**Data on crystals of space group P4/nmm: band gaps**

Calculations with HSE06@PBE in GPAW provided the band gaps for the 7 crystals of space group P4/nmm in the following table. The crystal structures were relaxed with PBEsol before these calculations. Unlike the other columns, the mean atomic mass follows from the formula alone and was not calculated.

| crystal | mean atomic mass (u) | band gap (eV) |
|---|---|---|
| CaClF | 31.5 | 7.329 |
| YClO | 46.8 | 6.554 |
| SrClF | 47.4 | 7.335 |
| BaHCl | 57.9 | 4.310 |
| CsKAgSbCl6 | 61.4 | 2.134 |
| SrAgSF | 61.6 | 2.391 |
| PbIF | 117.7 | 2.621 |

Crystals with a larger band gap mostly have a lower mean atomic mass. This does not hold for PbIF and CsKAgSbCl6. The band gap of PbIF is larger (2.621 eV against 2.134 eV), while its mean atomic mass is higher (117.7 u against 61.4 u). At 7.335 eV, the band gap of SrClF is the largest in the table, while CsKAgSbCl6 has the smallest, 2.134 eV.